### Computed distance to the site's neighbours, maximum gap near the Fermi level and change in volume per atom of point defects in crystals that contain antimony

All values in the table come from PBE+D3(BJ) calculations in CP2K, and they cover the distance to the site's neighbours, maximum gap near the Fermi level and change in volume per atom of 9 point defects in crystals that contain antimony.

| crystal | crystal structure | defect | mean distance to neighbours (Å) | max. gap near the Fermi level (eV) | change in volume (%) |
|---|---|---|---|---|---|
| B2SbAs | P-4m2 | 10% Ge | 2.12 | 0.84 | 0.04 |
| Cu10Hg2Sb4S13 | I-42m | Zn-doped, cell of 29 atoms | 2.34 | 0.29 | 0.99 |
| Al2SbP | P-4m2 | Te-doped, cell of 32 atoms | 2.71 | 0.47 | -0.40 |
| Al2GaSb2As | P3m1 | Te-doped, cell of 24 atoms | 2.74 | 0.26 | 1.03 |
| BiSb3Te5S | R3m | As-doped, cell of 40 atoms | 2.79 | 0.25 | -1.39 |
| InSb3Te3Se3 | R3m | 16.7% Sn | 2.95 | 0.26 | -0.63 |
| BiSbSe3 | Pnma | 25% Sn | 3.01 | 0.57 | -0.75 |
| Sb2TeSe2 | R3m | 14.3% Bi, +2% biaxial strain in the (0001) plane | 3.02 | 0.20 | -0.25 |
| Bi5Sb3 | R3m | Pb-doped, cell of 32 atoms | 3.08 | 0.20 | -0.23 |

Looking at distance to the site's neighbours, Pb-doped Bi5Sb3 comes out highest at 3.08 Å and B2SbAs with 10% Ge lowest at 2.12 Å. Where the maximum gap near the Fermi level is larger, the distance to the site's neighbours tends to be smaller. Compare BiSbSe3 with 25% Sn with Te-doped Al2GaSb2As. The maximum gap near the Fermi level of BiSbSe3 with 25% Sn is larger (0.57 eV against 0.26 eV), and still its distance to the site's neighbours of 3.01 Å is larger than that of Te-doped Al2GaSb2As, which is 2.74 Å. Taking the 3 crystals that contain selenium, the mean distance to the site's neighbours is 2.99 Å, against 2.63 Å for the rest.